**Table of gap between filled and empty levels and maximum atomic spin moment for point defects in crystals that contain oxygen**

The table lists gap between filled and empty levels and maximum atomic spin moment for 8 point defects in crystals that contain oxygen, calculated at the r2SCAN level with VASP. The crystal structures were relaxed beforehand with PBE.

```
crystal	crystal structure	defect	gap between filled and empty levels (eV)	max. spin moment of an atom (μB)
PbTiO3	I4/m	12.5% V	1.12	0.96
SiGeN2O	Cm	Ge vacancy, cell of 29 atoms	0.74	0.71
ZrHfGe2O8	I-4	Ge vacancy (site 2 of 2), cell of 23 atoms	1.09	0.67
Mg2GeSnO6	R3	Sn vacancy, cell of 39 atoms	0.00	0.59
Si3GeSn4O16	Imm2	Sn vacancy (site 3 of 4), cell of 23 atoms	0.00	0.53
YTaO4	P2/c	H interstitial, cell of 25 atoms	0.62	0.48
Li2TaNbO6	Amm2	Li vacancy, cell of 29 atoms	0.00	0.21
SiGeO4	I-4	Al-doped, +2.25% biaxial strain in the (001) plane, cell of 24 atoms	0.00	0.19
```

As a rule, though not strictly, maximum atomic spin moments and gaps between filled and empty levels rise together in this table. Compare the Sn vacancy in Mg2GeSnO6 with the H interstitial in YTaO4: the maximum atomic spin moment is 0.59 μB against 0.48 μB, while the gap between filled and empty levels is 0.00 eV against 0.62 eV, so the gap between filled and empty levels of the Sn vacancy in Mg2GeSnO6 is smaller despite its larger maximum atomic spin moment.